Each row of the table is one of 7 crystals of space group P-6m2 that contain sulfur, and the columns give the band gap and elastic constant C44. These values were obtained by calculation with rVV10 in VASP.

```
crystal   band gap (eV)  C44 (GPa)
WMoS4             0.854       14.2
WMo3S8            0.827       14.4
WMoSe2S2          0.780       14.0
ZrWTe2S2          0.000       12.3
TaSbS4            0.000        4.3
NbSbS4            0.000        3.2
NbWS4             0.000        9.2
```

Scanning the elastic constant C44 column, you will find the largest value for WMo3S8, at 14.4 GPa, and the smallest for NbSbS4, at 3.2 GPa. As a rough rule, crystals with a higher elastic constant C44 also tend to have a larger band gap. The trend breaks for WMo3S8 and WMoS4: WMo3S8 has a higher elastic constant C44 (14.4 GPa, against 14.2 GPa for WMoS4), but the band gap of WMo3S8 is smaller, at 0.827 eV against 0.854 eV. A mean elastic constant C44 of 14.2 GPa for the 3 crystals that contain molybdenum stands against 7.2 GPa for all the others.